The density and band gap in the following table were computed in VASP with PBEsol, for 13 crystals of space group P4mm that contain oxygen. The mean atomic mass in the table is not a result of the calculations. It follows directly from the formula.

```json
[
  {"crystal": "MoSe3O12", "density (g/cm³)": 3.8, "mean atomic mass (u)": 32.80, "band gap (eV)": 0.00},
  {"crystal": "CoAsO3", "density (g/cm³)": 5.9, "mean atomic mass (u)": 36.37, "band gap (eV)": 0.00},
  {"crystal": "CuAsO2", "density (g/cm³)": 6.0, "mean atomic mass (u)": 42.62, "band gap (eV)": 0.00},
  {"crystal": "CoSbO3", "density (g/cm³)": 7.0, "mean atomic mass (u)": 45.74, "band gap (eV)": 0.00},
  {"crystal": "BaSrTiNbO6", "density (g/cm³)": 6.0, "mean atomic mass (u)": 46.17, "band gap (eV)": 0.00},
  {"crystal": "AgNbO3", "density (g/cm³)": 6.7, "mean atomic mass (u)": 49.75, "band gap (eV)": 1.41},
  {"crystal": "Sr2ZrPbO6", "density (g/cm³)": 6.4, "mean atomic mass (u)": 56.97, "band gap (eV)": 0.94},
  {"crystal": "ZrHfSn2O6", "density (g/cm³)": 7.1, "mean atomic mass (u)": 60.31, "band gap (eV)": 1.29},
  {"crystal": "PbTiO3", "density (g/cm³)": 8.0, "mean atomic mass (u)": 60.61, "band gap (eV)": 1.65},
  {"crystal": "CoBiO3", "density (g/cm³)": 9.4, "mean atomic mass (u)": 63.18, "band gap (eV)": 0.00},
  {"crystal": "Ti2SnPb3O9", "density (g/cm³)": 8.4, "mean atomic mass (u)": 65.34, "band gap (eV)": 1.62},
  {"crystal": "HfPbO3", "density (g/cm³)": 10.3, "mean atomic mass (u)": 86.74, "band gap (eV)": 2.19},
  {"crystal": "InAuSeO", "density (g/cm³)": 9.4, "mean atomic mass (u)": 101.69, "band gap (eV)": 0.00}
]
```

Looking down the columns, the crystals with the higher density usually also have the higher mean atomic mass. Compare CoSbO3 and Sr2ZrPbO6: the density is higher for CoSbO3 (7.0 g/cm³, against 6.4 g/cm³), but the mean atomic mass is lower (45.74 u, against 56.97 u). The larger volume per atom of Sr2ZrPbO6 accounts for its lower density. It is 14.756 Å³, against 10.878 Å³ for CoSbO3, which more than makes up for the heavier atoms of Sr2ZrPbO6. The density ranges from 3.8 g/cm³ for MoSe3O12 to 10.3 g/cm³ for HfPbO3.